**Crystals that contain ruthenium: Fermi velocities**

Calculations with LDA, carried out in SIESTA, provide the Fermi velocities of the 10 crystals that contain ruthenium listed in the table below. The calculations were performed on crystal structures that had first been relaxed with r2SCAN. Whereas the other quantities were calculated, the mean atomic mass is fixed by the chemical formula.

| crystal | mean atomic mass (u) | mean Fermi velocity (×10⁵ m/s) |
|---|---|---|
| TiAlRu2 (P4/mmm) | 69.25 | 3.914 |
| NbAlRu2 (P4/mmm) | 80.51 | 4.330 |
| CoRuMo2 (P3m1) | 87.98 | 3.208 |
| CuRuMo2 (P4mm) | 89.13 | 2.539 |
| IrRuSiGe (P4mm) | 98.50 | 4.987 |
| PdRu (P4/mmm) | 103.75 | 3.751 |
| AgRu (R-3m) | 104.47 | 3.597 |
| Nb2PtRu (P4/mmm) | 120.49 | 4.522 |
| IrRu3 (Imm2) | 123.86 | 5.798 |
| TaInRu2 (Heusler) | 124.48 | 2.762 |

Within this table, the Fermi velocity and the mean atomic mass show no clear relation to each other.